For 9 sulfur vacancies in crystals that contain sulfur, we compute the outward shift of the neighbours, gap between filled and empty levels and maximum shift of a host atom with PBEsol, using VASP, and collect the results in the table below.

| crystal | crystal structure | defect | mean outward shift of neighbours (Å) | gap between filled and empty levels (eV) | max. shift of a host atom (Å) |
|---|---|---|---|---|---|
| Sb2TeSeS | – | S vacancy, sheet, cell of 34 atoms | -0.04 | 0.26 | 0.06 |
| Pb2TeS | R-3m | S vacancy, cell of 27 atoms | -0.05 | 0.24 | 0.07 |
| SnPb2S3 | P-3m1 | S vacancy (next to 6 Pb), cell of 23 atoms | -0.07 | 0.00 | 0.11 |
| NbCo2SbS2 | Pmn2_1 | S vacancy (next to 3 Co and 1 Nb), cell of 23 atoms | -0.07 | 0.25 | 0.14 |
| ZnCd3Se2S2 | R3m | S vacancy (next to 3 Cd and 1 Zn), cell of 31 atoms | -0.26 | 1.00 | 0.43 |
| Zn3SeS2 | R3m | S vacancy (site 4 of 4), cell of 35 atoms | -0.23 | 1.41 | 0.56 |
| Mg3HgTe3S | P3m1 | S vacancy, cell of 31 atoms | -0.06 | 0.85 | 0.58 |
| Cd4Se3S | P3m1 | S vacancy, cell of 31 atoms | -0.20 | 1.10 | 0.77 |
| Mg3CdTeS3 | P3m1 | S vacancy (next to 3 Cd and 1 Mg), cell of 31 atoms | -0.11 | 0.78 | 0.86 |

Of all the crystals here, the S vacancy in Zn3SeS2 shows the largest gap between filled and empty levels, at 1.41 eV, while the S vacancy in SnPb2S3 shows the smallest gap between filled and empty levels, at 0.00 eV. Crystals with a larger gap between filled and empty levels tend to have a smaller outward shift of the neighbours.

The S vacancy in Sb2TeSeS does not follow this trend. Its gap between filled and empty levels is larger than that of the S vacancy in SnPb2S3 (0.26 eV against 0.00 eV), but its outward shift of the neighbours is larger (-0.04 Å against -0.07 Å). For the gap between filled and empty levels, we find a mean of 0.94 eV among the 4 crystals that contain selenium and a mean of 0.42 eV among the others.